# Bulk modulus, volume per atom and density of elemental crystals

Calculations with PBEsol in the unnamed plane-wave code gave bulk modulus, volume per atom and density for 11 elemental crystals. The results are listed below.

\begin{tabular}{lrrr}
\hline
crystal & bulk modulus (GPa) & volume per atom (Å³) & density (g/cm³) \\
\hline
Ca (bcc) & 17 & 40.46 & 1.65 \\
Bi (C2/m) & 53 & 32.37 & 10.72 \\
Pb (P6\_3/mmc) & 47 & 29.91 & 11.50 \\
Tl (bcc) & 36 & 28.60 & 11.87 \\
Ge (P6\_3/mmc) & 68 & 22.82 & 5.29 \\
Zr (bcc) & 91 & 22.00 & 6.89 \\
As (Cmce) & 29 & 21.75 & 5.72 \\
Ge (Ia-3) & 65 & 20.87 & 5.78 \\
Ge (Fmmm) & 77 & 18.50 & 6.52 \\
Ag (P6\_3/mmc) & 119 & 16.67 & 10.74 \\
Co (P6\_3/mmc) & 242 & 10.41 & 9.40 \\
\hline
\end{tabular}

Where the volume per atom is larger, the bulk modulus is mostly lower. Bi does not follow this. Its volume per atom is larger than that of As, 32.37 Å³ against 21.75 Å³. Yet its bulk modulus is higher: 53 GPa against 29 GPa. Co has the highest bulk modulus in the table, 242 GPa. The lowest bulk modulus belongs to Ca, with 17 GPa.